## Computed minimum direct gaps for a set of crystals that contain cadmium

The table below lists the minimum direct gaps of 10 crystals that contain cadmium, as calculated with G0W0@r2SCAN in VASP 6.6.1. These calculations start from structures relaxed in a preceding step with HSE06. The mean atomic mass is not a calculated result. It follows directly from the chemical formula.

| crystal | structure | mean atomic mass (u) | minimum direct gap (eV) |
|---|---|---|---|
| CdPb5S6 | C2/m | 111.7 | 1.37 |
| CdSn5S6 | C2/m | 74.9 | 0.61 |
| CdS | P3m1 | 72.2 | 2.01 |
| HfCdO3 | R-3 | 67.8 | 4.71 |
| CdCu2SiSe2S2 | Fmm2 | 61.2 | 1.41 |
| Cd2SnO4 | Pbam | 58.2 | 1.76 |
| HfCd4SiO8 | P2/m | 56.0 | 2.65 |
| CdSnO3 | R-3 | 55.8 | 2.81 |
| KCdF3 | cubic perovskite | 41.7 | 8.26 |
| CdSiO3 | R-3 | 37.7 | 4.60 |

- Among all entries, KCdF3 shows the largest minimum direct gap and CdSn5S6 the smallest minimum direct gap, with values of 8.26 eV and 0.61 eV respectively.
- The two properties tend to move in opposite directions: where the mean atomic mass is higher, the minimum direct gap is usually smaller.
- The tendency does not hold for HfCdO3 and HfCd4SiO8. Here the crystal with the higher mean atomic mass is HfCdO3 (67.8 u against 56.0 u), but the minimum direct gap of HfCdO3 (4.71 eV) is larger than that of HfCd4SiO8 (2.65 eV).
- If the crystals that contain sulfur are taken separately, their 4 values of minimum direct gap average 1.35 eV, whereas the others average 4.13 eV.